**Project table of films with (11-20) faces with band gap, electron affinity and ionisation energy**

This table holds the band gap, electron affinity and ionisation energy for 8 films with (11-20) faces. None of it is measured: the numbers were computed with WC, using SIESTA 5.4.2. The crystal structures were relaxed beforehand with PBE, not with the method used for these values.

| crystal | crystal structure | film | band gap (eV) | electron affinity (eV) | ionisation energy (eV) |
|---|---|---|---|---|---|
| BN(11-20) | wurtzite | 11.5 Å | 3.96 | 2.796 | 6.8 |
| Ca2ClF3(11-20) | R3m | 3.9 Å | 5.87 | 0.876 | 6.7 |
| Ba2ScTaS6(11-20) | R-3 | 10.6 Å | 0.82 | 4.925 | 5.7 |
| Mg3HgSeS3(11-20) | P3m1 | 10.3 Å | 2.02 | 3.723 | 5.7 |
| ZnCdTe2(11-20) | P3m1 | 9.0 Å | 1.85 | 3.626 | 5.5 |
| CsK3Cl4(11-20) | R-3m | 6.9 Å | 4.42 | 0.796 | 5.2 |
| Ga2AsP(11-20) | R3m | 6.0 Å | 0.38 | 4.801 | 5.2 |
| GaAlAs2(11-20) | R3m | 12.2 Å | 1.00 | 4.088 | 5.1 |

Crystals with a larger electron affinity tend to have a smaller band gap, though this is a tendency and not a strict rule. Take Ca2ClF3(11-20) (electron affinity 0.876 eV, band gap 5.87 eV) and CsK3Cl4(11-20) (electron affinity 0.796 eV, band gap 4.42 eV). The first has the larger electron affinity, but its band gap is larger, which goes against the trend.